Films with (10-11) faces: calculated minimum direct gap, ionisation energy and electron affinity

This table summarises the minimum direct gap, ionisation energy and electron affinity of 9 films with (10-11) faces. Each value comes from a PBEsol calculation run in GPAW 26.7.0.

| crystal | crystal structure | film | minimum direct gap (eV) | ionisation energy (eV) | electron affinity (eV) |
|---|---|---|---|---|---|
| SrZn2Sb2(10-11) | P-3m1 | 6.9 Å | 0.5 | 4.298 | 3.8 |
| CaCd2Sb2(10-11) | P-3m1 | 14.2 Å | 0.6 | 4.395 | 4.0 |
| Ge(10-11) | P6_3/mmc | 10.7 Å, H-capped | 0.6 | 4.358 | 3.7 |
| Sn(10-11) | P6_3/mmc | 8.8 Å, H-capped | 0.7 | 4.630 | 4.0 |
| Ge2Sn(10-11) | P-3m1 | 3.4 Å, H-capped | 0.8 | 4.832 | 4.1 |
| Si(10-11) | R-3 | 10.4 Å, H-capped | 0.8 | 4.312 | 3.9 |
| Mg3P2(10-11) | P-3m1 | 12.5 Å | 1.4 | 5.556 | 4.2 |
| TiO2(10-11) | P3_121 | 3.9 Å | 2.7 | 7.477 | 4.8 |
| Al2O3(10-11) | R-3c | 7.9 Å | 3.8 | 7.336 | 3.6 |

As a rule, though not in every case, the minimum direct gap is larger where the ionisation energy is higher. The tendency does not hold for CaCd2Sb2(10-11) and Si(10-11). The ionisation energy is 4.395 eV for CaCd2Sb2(10-11) and 4.312 eV for Si(10-11), while the minimum direct gap is 0.6 eV and 0.8 eV respectively, so the minimum direct gap of CaCd2Sb2(10-11) is smaller. The minimum direct gap ranges from 0.5 eV for SrZn2Sb2(10-11) to 3.8 eV for Al2O3(10-11).